Here we look at 11 crystals that contain carbon. For each one, r2SCAN calculations in the unnamed plane-wave code gave the density of states near the Fermi level, basal-plane phonon-limited resistivity at 300 K and volume per atom shown in the table.

| crystal | structure | DOS within 0.2 eV of the Fermi level (states/eV per atom) | basal-plane phonon-limited resistivity at 300 K (μΩ cm) | volume per atom (Å³) |
|---|---|---|---|---|
| ZrTa3Al2C2 | P3m1 | 0.32 | 16 | 14.9 |
| TiNbAlC | P-3m1 | 0.28 | 14 | 14.2 |
| Hf4CN2 | I4/mmm | 0.44 | 40 | 13.6 |
| TiTaC2 | P-4m2 | 0.33 | 14 | 13.5 |
| WMoGeC | P3m1 | 0.33 | 35 | 12.9 |
| Hf2TaC3 | I4/mmm | 0.20 | 19 | 12.0 |
| AlMoC2 | P-6m2 | 0.22 | 10 | 11.5 |
| TaNb4C2N3 | P-6m2 | 0.42 | 25 | 11.1 |
| Ti4CN2 | I-4m2 | 0.66 | 45 | 11.0 |
| Ti2CN | P4/mmm | 0.30 | 17 | 9.8 |
| TiVCN | R3m | 0.41 | 36 | 9.3 |

Where the basal-plane phonon-limited resistivity at 300 K is higher, the density of states near the Fermi level is usually higher too. Not every pair follows this. For Hf2TaC3 and TiTaC2 the basal-plane phonon-limited resistivity at 300 K is 19 μΩ cm and 14 μΩ cm, and the density of states near the Fermi level is 0.20 states/eV per atom and 0.33 states/eV per atom, so Hf2TaC3 has the higher basal-plane phonon-limited resistivity at 300 K but the lower density of states near the Fermi level. Averaged over the 3 crystals that contain aluminium, the basal-plane phonon-limited resistivity at 300 K is 13 μΩ cm. The remaining crystals average 29 μΩ cm. Not all of these crystals may be possible to make, and calculations of this kind cannot decide that. Some exist only on paper.